For 10 crystals that contain iron, the maximum atomic spin moment and density of states near the Fermi level given below were calculated with r2SCAN using VASP. All structures were taken after a relaxation with PBE. Unlike the other columns, the mean atomic mass comes directly from the formula, not from the calculations.

```
crystal             mean atomic mass (u)  max. spin moment of an atom (μB)  DOS within 0.2 eV of the Fermi level (states/eV per atom)
FeNi3 (R-3m)                       57.98                             2.864                                                        1.0
FeNiIr2 (P4/mmm)                  124.74                             3.231                                                        0.9
Fe2NiPt (P2/m)                     91.37                             3.044                                                        0.9
FeNi3PdPt3 (P-4m2)                115.45                             3.327                                                        0.7
Fe2Ni3 (I4/mmm)                    57.55                             2.930                                                        0.6
Fe2Ni3Pt3 (P-4m2)                 109.13                             3.403                                                        0.6
Fe4Pt (R-3m)                       83.69                             2.984                                                        0.5
Fe4Co (R-3m)                       56.46                             2.791                                                        0.4
FeSb2 (Pnnm)                       99.79                             1.460                                                        0.4
FeCoB2 (Pmc2_1)                    34.10                             1.633                                                        0.4
```

Crystals with a higher mean atomic mass mostly have a larger maximum atomic spin moment as well. For FeSb2 and Fe2Ni3, the mean atomic mass is 99.79 u and 57.55 u, and the maximum atomic spin moment is 1.460 μB and 2.930 μB. Here the crystal with the higher mean atomic mass has the smaller maximum atomic spin moment, against the tendency.